## A table of effective hole mass, electronic permittivity and density for crystals that contain nitrogen

The table below gives the effective hole mass, electronic permittivity and density for 6 crystals that contain nitrogen. All numbers come from PBEsol calculations run in the unnamed code.

| crystal | structure | hole mass (mₑ) | electronic relative permittivity | density (g/cm³) |
|---|---|---|---|---|
| Ta2ZnCd3N6 | C2/m | 0.5 | 11.7 | 9.70 |
| Ga7BN8 | Pm | 0.5 | 5.9 | 6.01 |
| Sc2AlInN4 | R-3m | 0.6 | 8.5 | 5.53 |
| MgZn2C3N6 | C2/m | 0.8 | 4.4 | 3.59 |
| Na3LiH8N4 | C2 | 3.5 | 2.6 | 1.37 |
| Li4HN | I4_1/a | 2.4 | 5.3 | 1.25 |

When the density is higher, the effective hole mass is usually smaller. The trend does not hold for Na3LiH8N4 and Li4HN. Na3LiH8N4 has a density of 1.37 g/cm³, while Li4HN has 1.25 g/cm³. However, Na3LiH8N4 has an effective hole mass of 3.5 mₑ, which is larger than the 2.4 mₑ of Li4HN.